### Computed values of maximum zone-centre phonon frequency without LO shift and lattice parameter c for crystals with the wurtzite structure

This table holds calculated maximum zone-centre phonon frequency without LO shift and lattice parameter c for 11 crystals with the wurtzite structure. I ran the calculations in UPET at the PET-MAD-S 1.6+D3(BJ) level.

| crystal | max. phonon at Γ, no LO shift (cm⁻¹) | c (Å) |
|---|---|---|
| InAs | 214 | 7.0530 |
| AuCl | 303 | 8.4315 |
| LiCl | 381 | 6.2239 |
| AlN | 741 | 4.9644 |
| SiC | 835 | 5.0350 |
| GaN | 691 | 5.1703 |
| CdS | 306 | 6.7041 |
| AlP | 444 | 6.3272 |
| BN | 1151 | 4.1996 |
| AlSb | 332 | 7.1304 |
| CdSe | 189 | 7.0358 |

Where the maximum zone-centre phonon frequency without LO shift is higher, the lattice parameter c tends to be smaller. One deviation concerns AuCl and CdSe: with 303 cm⁻¹ against 189 cm⁻¹, AuCl has the higher maximum zone-centre phonon frequency without LO shift, yet its lattice parameter c, 8.4315 Å, is larger than the 7.0358 Å of CdSe.

The maximum zone-centre phonon frequency without LO shift ranges from 189 cm⁻¹ for CdSe to 1151 cm⁻¹ for BN. In the series BN 1151 cm⁻¹, AlN 741 cm⁻¹, GaN 691 cm⁻¹, only one element changes, and the maximum zone-centre phonon frequency without LO shift decreases at every step.